## Results for point defects in crystals that contain germanium: change in volume per atom and distance to the site's neighbours

Each row of the table is one of 15 point defects in crystals that contain germanium. The columns hold change in volume per atom and distance to the site's neighbours, and these were computed in UPET with PET-OMat-S.

```
crystal     crystal structure                                             defect  change in volume (%)  mean distance to neighbours (Å)
Ge4SeS3                    Cm                         In-doped, cell of 32 atoms                  0.63                           2.8896
Si9Ge5                    R3m                                             20% Bi                  6.62                           2.7801
SiGe5                  C222_1                         Bi-doped, cell of 24 atoms                  4.42                           2.7352
W2Si3Ge                I4_1md                         As-doped, cell of 24 atoms                  0.97                           2.6985
CoPtSiGe                   Pm                                             25% Ga                  1.34                           2.6443
Fe2GeSn                 P-6m2                                           16.7% Ga                 -2.07                           2.6438
Si4Ge5Sn                   Cm                         As-doped, cell of 30 atoms                  0.24                           2.5342
Ge                       R-3m  12.5% Ga, +1.6% biaxial strain in the (111) plane                 -0.45                           2.5023
Si3Ge10Sn3               Imm2                         Mn-doped, cell of 32 atoms                 -1.43                           2.4794
Si3GeC2                C222_1                          P-doped, cell of 24 atoms                  4.87                           2.2584
ZnCu2GeSe4                I-4                          B-doped, cell of 32 atoms                 -2.32                           2.1351
SiGeO4                P-42_1m                         Sb-doped, cell of 24 atoms                  7.12                           1.9947
CdGeN2                    R3m                         Al-doped, cell of 28 atoms                 -2.57                           1.9183
GeO2                 P4_12_12                         Se-doped, cell of 24 atoms                  0.58                           1.8724
GePbB2O6                  R-3                         Si-doped, cell of 40 atoms                  1.76                           1.6794
```

The distance to the site's neighbours is largest for In-doped Ge4SeS3 (2.8896 Å) and smallest for Si-doped GePbB2O6 (1.6794 Å). We find no clear trend connecting distance to the site's neighbours and change in volume per atom for these crystals. For the distance to the site's neighbours, a mean of 1.8488 Å holds for the 3 crystals that contain oxygen, and a mean of 2.5183 Å for the others.